The table lists densities of states near the Fermi level for 8 crystals that contain selenium, calculated with PBE in FLEUR. The input structures are PBEsol relaxed structures. The mean atomic mass column comes from the formula, not from the calculations.

| crystal | mean atomic mass (u) | DOS within 0.2 eV of the Fermi level (states/eV per atom) |
|---|---|---|
| Y2TeSe (R-3m) | 96.1 | 0.432 |
| BaSn2PbSe6 (P4/mmm) | 105.6 | 0.406 |
| AlCu2Se2 (I4/mmm) | 62.4 | 0.379 |
| KCu2Se2 (I4/mmm) | 64.8 | 0.512 |
| CuSe2 (Pnnm) | 73.8 | 0.476 |
| NiAsSe (Immm) | 70.9 | 0.406 |
| CdSnPbSe3 (I4mm) | 112.5 | 0.063 |
| Au3Se2 (P4mm) | 149.8 | 0.508 |

Mean atomic mass and density of states near the Fermi level are not clearly related here.